Calculations with SevenNet-0 in SevenNet provided the density and mean nearest-neighbour distance of the 12 crystals that contain nickel collected in the following table. Unlike the other quantities, the mean atomic mass is determined by the formula alone and was not calculated.

| crystal | density (g/cm³) | mean atomic mass (u) | mean nearest-neighbour distance (Å) |
|---|---|---|---|
| CoNiPt4Ru2 (R-3m) | 16.164 | 138 | 2.621 |
| Ni3Pt2 (I4/mmm) | 14.520 | 113 | 2.524 |
| CeZrNi4 (F-43m) | 8.777 | 78 | 2.629 |
| Al4CoNiIr2 (Cmmm) | 9.888 | 76 | 2.527 |
| NiSnBi2O6 (R3) | 8.425 | 69 | 2.131 |
| MnNi4Ge3 (I4/mmm) | 8.521 | 63 | 2.528 |
| Nd2NiO4 (I4/mmm) | 7.089 | 59 | 2.183 |
| MnFe2Ni (P3m1) | 8.737 | 56 | 2.440 |
| Ti2Ni (antifluorite) | 5.117 | 51 | 2.534 |
| CoNiSi2 (Pmm2) | 6.168 | 43 | 2.361 |
| NaNiO2 (C2/m) | 4.611 | 28 | 2.029 |
| Na2AlNiF7 (Imma) | 3.262 | 24 | 1.954 |

Among the crystals in the table, CoNiPt4Ru2 has the highest density, at 16.164 g/cm³, and Na2AlNiF7 has the lowest density, at 3.262 g/cm³. The table shows a tendency for the mean atomic mass to increase along with the density, such that crystals with a higher density mostly have a higher mean atomic mass. One deviation concerns MnFe2Ni and NiSnBi2O6. The density is higher for MnFe2Ni, at 8.737 g/cm³ against 8.425 g/cm³, but the mean atomic mass of MnFe2Ni, 56 u, is lower than that of NiSnBi2O6, 69 u. That NiSnBi2O6 is less dense than MnFe2Ni while having the heavier atoms is explained by the space they occupy: 13.63 Å³ per atom in NiSnBi2O6 and 10.71 Å³ in MnFe2Ni. Density depends only on mean atomic mass and volume per atom, and here the volume prevails.